**Calculated maximum zone-centre phonon frequency without LO shift, mean nearest-neighbour distance and bulk modulus of crystals that contain oxygen**

Calculations with r2SCAN in VASP gave the maximum zone-centre phonon frequency without LO shift, mean nearest-neighbour distance and bulk modulus of the 8 crystals that contain oxygen in this table. The formula alone fixes the mean atomic mass, so it is not a result of the calculations.

```json
[
  {"crystal": "SnSiO4 (Cmmm)", "max. phonon at Γ, no LO shift (cm⁻¹)": 859.2, "mean nearest-neighbour distance (Å)": 1.833, "bulk modulus (GPa)": 259.7, "mean atomic mass (u)": 35},
  {"crystal": "Ti2N2O (I4/mmm)", "max. phonon at Γ, no LO shift (cm⁻¹)": 782.3, "mean nearest-neighbour distance (Å)": 1.888, "bulk modulus (GPa)": 182.1, "mean atomic mass (u)": 28},
  {"crystal": "Zr2N2O (I4/mmm)", "max. phonon at Γ, no LO shift (cm⁻¹)": 759.9, "mean nearest-neighbour distance (Å)": 2.043, "bulk modulus (GPa)": 157.5, "mean atomic mass (u)": 45},
  {"crystal": "GaInCu2O4 (P-3m1)", "max. phonon at Γ, no LO shift (cm⁻¹)": 742.1, "mean nearest-neighbour distance (Å)": 1.908, "bulk modulus (GPa)": 153.3, "mean atomic mass (u)": 47},
  {"crystal": "SrPbO3 (cubic perovskite)", "max. phonon at Γ, no LO shift (cm⁻¹)": 634.5, "mean nearest-neighbour distance (Å)": 2.294, "bulk modulus (GPa)": 128.2, "mean atomic mass (u)": 69},
  {"crystal": "InAgO2 (R-3m)", "max. phonon at Γ, no LO shift (cm⁻¹)": 610.3, "mean nearest-neighbour distance (Å)": 2.108, "bulk modulus (GPa)": 126.7, "mean atomic mass (u)": 64},
  {"crystal": "TiO2 (fluorite)", "max. phonon at Γ, no LO shift (cm⁻¹)": 592.3, "mean nearest-neighbour distance (Å)": 2.079, "bulk modulus (GPa)": 274.9, "mean atomic mass (u)": 27},
  {"crystal": "SrAuO2 (P4/mmm)", "max. phonon at Γ, no LO shift (cm⁻¹)": 549.3, "mean nearest-neighbour distance (Å)": 2.265, "bulk modulus (GPa)": 111.4, "mean atomic mass (u)": 79}
]
```

Crystals with a higher mean atomic mass mostly have a lower bulk modulus. An exception: SnSiO4 has a higher mean atomic mass than Ti2N2O (35 u against 28 u), and still its bulk modulus of 259.7 GPa is higher than that of Ti2N2O, 182.1 GPa. Of these, TiO2 has the highest bulk modulus (274.9 GPa) and SrAuO2 the lowest bulk modulus (111.4 GPa).